**Results for elemental crystals: density, mean nearest-neighbour distance and Fermi velocity**

Listed here are density, mean nearest-neighbour distance and Fermi velocity for 13 elemental crystals. They were obtained from calculations with CP2K 2026.2 at the rev-vdW-DF2 level.

\begin{tabular}{lrrrr}
\hline
crystal & structure & density (g/cm³) & mean nearest-neighbour distance (Å) & mean Fermi velocity (×10⁵ m/s) \\
\hline
Os & hcp & 22.486 & 2.6788 & 7.89 \\
Ir & fcc & 22.317 & 2.7246 & 7.88 \\
Ir & I4/mmm & 21.616 & 2.6594 & 6.43 \\
Pt & R-3m & 20.786 & 2.7719 & 3.40 \\
Pt & I4/mmm & 20.716 & 2.7319 & 6.46 \\
Ta & hcp & 16.275 & 2.8856 & 5.07 \\
Rh & I4/mmm & 11.938 & 2.6721 & 5.15 \\
Tc & fcc & 11.312 & 2.7290 & 6.93 \\
Lu & hcp & 10.511 & 3.3426 & 3.00 \\
Nb & fcc & 8.300 & 2.9733 & 5.15 \\
Ti & fcc & 4.669 & 2.8876 & 3.54 \\
Al & bcc & 2.638 & 2.8047 & 16.40 \\
Sr & hcp & 2.628 & 4.2587 & 3.11 \\
\hline
\end{tabular}

The density ranges from 2.628 g/cm³ for Sr to 22.486 g/cm³ for Os. Crystals with a higher density tend to have a smaller mean nearest-neighbour distance, though not in every case. The tendency does not hold for Pt (R-3m) compared with Rh. With a higher density (20.786 g/cm³, against 11.938 g/cm³ for Rh), Pt (R-3m) has a larger mean nearest-neighbour distance, 2.7719 Å against 2.6721 Å. Al (density 2.638 g/cm³) and Sr (density 2.628 g/cm³) are nearly matched in density. Their mean nearest-neighbour distances, 2.8047 Å and 4.2587 Å, are not.